## Formation energy and volume per atom of crystals that contain oxygen

This table covers formation energy and volume per atom for 7 crystals that contain oxygen. The numbers come from calculations. They were run in Quantum ESPRESSO with PBE.

```
crystal           structure  formation energy (eV/atom)  volume per atom (Å³)
LaScO3             P6_3/mmc                       -3.46                15.291
NbInO4                P-4m2                       -2.08                11.592
HfNbO4               I4_1md                       -2.95                12.438
Mn2SO4                 P2/c                       -0.84                16.538
BaSc2ZrO6               R32                       -3.17                13.557
FePbO2               P4/mmm                       -0.94                14.294
CsNbO3     cubic perovskite                       -2.26                14.237
```

There is no clear trend between the formation energy and the volume per atom. High and low values are mixed. Mn2SO4 has the highest formation energy in the table, at -0.84 eV/atom. LaScO3 has the lowest, at -3.46 eV/atom.